### Point defects in crystals that contain aluminium: calculated density of states near the Fermi level, change in volume per atom and distance to the site's neighbours

In the table, calculated values of the density of states near the Fermi level, change in volume per atom and distance to the site's neighbours are given for 16 point defects in crystals that contain aluminium. The calculations were performed with the unnamed code at the r2SCAN level.

```
crystal       crystal structure                      defect  DOS within 0.4 eV of the Fermi level (states/eV per atom)  change in volume (%)  mean distance to neighbours (Å)
AlGa4P2N3                   R3m   C-doped, cell of 30 atoms                                                       0.06                  -0.4                            2.003
Al5GaAs2P4                   Cm  Te-doped, cell of 36 atoms                                                       0.14                   2.4                            2.802
NbAl3                    I4/mmm                    2.08% In                                                       0.16                   0.6                            2.877
Al3Ni2                    P-3m1  Sn-doped, cell of 30 atoms                                                       0.25                   1.6                            2.742
AlAg6Bi                    Pmm2  Zn-doped, cell of 32 atoms                                                       0.25                  -0.2                            2.923
ThAl4C4                    I4/m  Hg-doped, cell of 27 atoms                                                       0.27                   2.6                            2.319
Al5Mo                      R-3c  Sn-doped, cell of 36 atoms                                                       0.27                   1.5                            2.850
Al3Cu3Ag                    R3m                    16.7% Sn                                                       0.30                   6.8                            3.138
La2Al7Cu                   P4mm  Fe-doped, cell of 40 atoms                                                       0.35                   0.0                            2.384
Al2Cu                    I4/mcm                    6.25% Ir                                                       0.35                   0.6                            2.546
ThAl2Au2                 P4/nmm  Cd-doped, cell of 30 atoms                                                       0.36                   0.9                            2.670
TiAl3                    I4/mmm                    4.17% Hg                                                       0.39                   1.1                            2.818
Al                         Immm  Nb-doped, cell of 48 atoms                                                       0.40                   0.4                            2.807
AlNi                  CsCl type                    3.12% Ga                                                       0.46                   0.1                            2.480
Ba10Al10InBi               Pmm2                       10% Y                                                       0.47                  -1.9                            3.947
TiAl                     P4/mmm  In-doped, cell of 32 atoms                                                       0.78                   1.1                            2.898
```

Within this table, the density of states near the Fermi level shows no recognisable trend with the distance to the site's neighbours. A pair with closely matching distances to the site's neighbours is formed by Sn-doped Al5Mo (2.850 Å) and In-doped TiAl (2.898 Å). Their densities of states near the Fermi level are nevertheless clearly apart, at 0.27 states/eV per atom and 0.78 states/eV per atom.